### A comparison of band gap and density across crystals that contain phosphorus

For 8 crystals that contain phosphorus, we collect here the band gap and density as obtained from r2SCAN calculations carried out in VASP 6.6.1.

```
crystal      structure  band gap (eV)  density (g/cm³)
AlBiAsP           P3m1            0.0             5.13
Na4HgP2           R-3m            1.2             3.25
Al2In5Sb2P5        R3m            0.0             4.57
AlGaIn2As3P       Pmm2            0.9             4.87
Ni2Sb2PCl         P2_1            0.0             6.53
IrPbAsP           P3m1            0.0             8.37
GaIn5P6          P-4m2            1.1             4.64
CaTiPd4P4         C2/m            0.0             6.65
```

On the whole, the density is lower where the band gap is larger, although the trend is not strict. Not every pair follows this pattern. Although AlGaIn2As3P has a larger band gap than Al2In5Sb2P5, 0.9 eV versus 0.0 eV, its density of 4.87 g/cm³ is higher than that of Al2In5Sb2P5, which is 4.57 g/cm³. At one end of the range stands IrPbAsP, with a density of 8.37 g/cm³, and at the other Na4HgP2, with 3.25 g/cm³.